# A table of distance to the site's neighbours and change in volume per atom for point defects in crystals that contain cadmium

Using UPET 0.3.1 with PET-OMat-S, I calculated the distance to the site's neighbours and change in volume per atom of 12 point defects in crystals that contain cadmium, and these are the values.

```
crystal     crystal structure                      defect  mean distance to neighbours (Å)  change in volume (%)
Cd2SiGeO6                  R3  Bi-doped, cell of 40 atoms                             2.23                   5.3
CdSi2SnO7                  C2  Bi-doped, cell of 33 atoms                             2.13                   5.2
Cd2SeS                   P3m1                     16.7% I                             3.11                   3.2
MgZn4CdO6                  Cm  Mn-doped, cell of 24 atoms                             2.10                   1.0
Ga4CdSb4Se                R3m  Te-doped, cell of 30 atoms                             2.80                   0.9
MgCd5S6                  P3m1  Se-doped, cell of 36 atoms                             2.66                   0.7
CdAs2                  I4_122  Au-doped, cell of 24 atoms                             2.70                   0.1
Cd2Ni3Sn2                C2/m                      25% In                             2.70                  −0.1
Cd5Te3Se2                 R3m                       25% P                             2.65                  −1.1
Ga2CdO4                spinel  Al-doped, cell of 28 atoms                             1.96                  −1.2
MgCdSn2O6                  R3  Zn-doped, cell of 40 atoms                             2.28                  −1.3
Cd4SeS3                  P3m1                      25% Al                             2.50                  −2.3
```

The distance to the site's neighbours and the change in volume per atom do not appear to be related in any clear way here. Cd2SeS with 16.7% I has the largest distance to the site's neighbours in the table (3.11 Å), and Al-doped Ga2CdO4 has the smallest distance to the site's neighbours (1.96 Å).